Volume per atom, minimum direct gap and density for a set of crystals of four elements

Below are calculated values of volume per atom, minimum direct gap and density for 14 crystals of four elements. The calculations used WC in SIESTA.

\begin{tabular}{lrrrr}
\hline
crystal & structure & volume per atom (Å³) & minimum direct gap (eV) & density (g/cm³) \\
\hline
Mg2HgTe2Se & I-4m2 & 31.077 & 0.991 & 5.2 \\
InCdS2Cl & P2/m & 23.512 & 0.838 & 4.6 \\
RbLiNb2O6 & R3 & 16.169 & 3.886 & 3.8 \\
Ba2TaBiO6 & C2/m & 15.709 & 2.497 & 8.0 \\
SrAgOF & P4/nmm & 15.212 & 0.380 & 6.3 \\
BiSbAs2O10 & P-1 & 14.264 & 0.980 & 5.3 \\
Zr2SnPb3O9 & Cmmm & 14.181 & 2.469 & 8.3 \\
Ba2ZrTiO6 & Amm2 & 13.639 & 2.303 & 6.2 \\
Ba2HfTiO6 & P4/mmm & 13.450 & 2.392 & 7.4 \\
TiSnPb2O6 & Amm2 & 13.278 & 2.025 & 8.5 \\
In2SiGeO7 & Cm & 12.471 & 2.413 & 5.4 \\
Li2NbBiO6 & R-3 & 11.563 & 1.333 & 5.9 \\
NaNb2CuO6 & R3 & 11.410 & 0.808 & 5.4 \\
GaH3NF3 & Aem2 & 8.953 & 5.352 & 3.3 \\
\hline
\end{tabular}

Of all entries, Mg2HgTe2Se shows the largest volume per atom (31.077 Å³). The smallest volume per atom belongs to GaH3NF3 (8.953 Å³). In this set, the volume per atom does not follow the minimum direct gap in any clear way. Split the table into the 11 crystals that contain oxygen and the rest. The mean volume per atom is 13.759 Å³ for the first group and 21.181 Å³ for the second. Mg2HgTe2Se and BiSbAs2O10 match closely in minimum direct gap (0.991 eV, 0.980 eV). Their volume per atom values of 31.077 Å³ and 14.264 Å³ do not.